Transverse speeds of sound of crystals of space group Pmm2

Below are 17 crystals of space group Pmm2. Their transverse speeds of sound were calculated using PET-OMat-S as implemented in UPET. The mean atomic mass column is derived from the formula and is not a result of the runs.

<table>
<tr><th>crystal</th><th>transverse speed of sound (km/s)</th><th>mean atomic mass (u)</th></tr>
<tr><td>Al6As4PN</td><td>3.466</td><td>42</td></tr>
<tr><td>Ti3TaSi4</td><td>3.592</td><td>55</td></tr>
<tr><td>Hf3V5N8</td><td>3.832</td><td>56</td></tr>
<tr><td>Co4Ni3Cu5</td><td>2.749</td><td>61</td></tr>
<tr><td>CoNiCu2</td><td>2.736</td><td>61</td></tr>
<tr><td>Co2NiAg</td><td>2.271</td><td>71</td></tr>
<tr><td>Ti2Ta2Si3Ge</td><td>2.676</td><td>77</td></tr>
<tr><td>WMoN2</td><td>3.275</td><td>77</td></tr>
<tr><td>Mg2Cd2Te2SeS</td><td>1.822</td><td>80</td></tr>
<tr><td>In4Sb2PN</td><td>1.868</td><td>93</td></tr>
<tr><td>Ga4BiSbAs2</td><td>2.261</td><td>95</td></tr>
<tr><td>NiAg3</td><td>1.657</td><td>96</td></tr>
<tr><td>Co3Ni2Pt3</td><td>2.478</td><td>110</td></tr>
<tr><td>CoCu2RhIr2</td><td>2.514</td><td>112</td></tr>
<tr><td>ZnAg2Au</td><td>1.391</td><td>120</td></tr>
<tr><td>DyZrHf2</td><td>2.251</td><td>153</td></tr>
<tr><td>ErZrHf2</td><td>2.311</td><td>154</td></tr>
</table>

In most cases a crystal with a higher transverse speed of sound has a lower mean atomic mass. Not every pair fits. CoCu2RhIr2 has a transverse speed of sound of 2.514 km/s and Mg2Cd2Te2SeS one of 1.822 km/s, yet the mean atomic mass of CoCu2RhIr2 (112 u) is higher than that of Mg2Cd2Te2SeS (80 u). Bear in mind that some of these crystals exist only on paper, and calculations of this kind do not tell us which can be made.